Films with (100) faces that contain carbon: band gap and ionisation energy from calculations

The table below lists 11 films with (100) faces that contain carbon with their band gap and ionisation energy. All of these values come from PBEsol calculations run in VASP.

| crystal | crystal structure | film | band gap (eV) | ionisation energy (eV) |
|---|---|---|---|---|
| KC(100) | Immm | 7.0 Å | 2.92 | 3.855 |
| Ge5C(100) | I-4m2 | 5.6 Å, H-capped | 0.17 | 3.952 |
| RbPC2N2(100) | – | 9 Å, P at the surface | 2.82 | 5.178 |
| Sr2CN2Cl2(100) | C2/m | 4.8 Å | 3.59 | 5.230 |
| RbAsC2N2(100) | – | 9 Å, As at the surface | 2.30 | 4.699 |
| Si2GeC(100) | Pmn2_1 | 8.1 Å | 0.22 | 4.877 |
| Si2Ge3C(100) | Imm2 | 3.6 Å | 0.17 | 4.562 |
| KLaC2O6(100) | Pmn2_1 | 7.7 Å | 3.41 | 5.775 |
| Si5Ge2C3(100) | C2 | 15.3 Å | 0.38 | 4.715 |
| Si4C(100) | I-4m2 | 3.5 Å | 0.19 | 4.592 |
| RbC2N3(100) | – | 9 Å, N at the surface | 4.51 | 6.269 |

- Roughly speaking, the crystals that have the larger band gap are also the ones with the higher ionisation energy, though there are exceptions.
- One pair that breaks the pattern is KC(100) and Si2GeC(100). The band gap of KC(100) is 2.92 eV and that of Si2GeC(100) is 0.22 eV, yet the ionisation energy of KC(100), 3.855 eV, is lower than the 4.877 eV of Si2GeC(100).
- The ionisation energy spans from 3.855 eV for KC(100) up to 6.269 eV for RbC2N3(100).
- If we split the table, the 4 crystals that contain nitrogen average 5.344 eV in ionisation energy, and the others average 4.618 eV.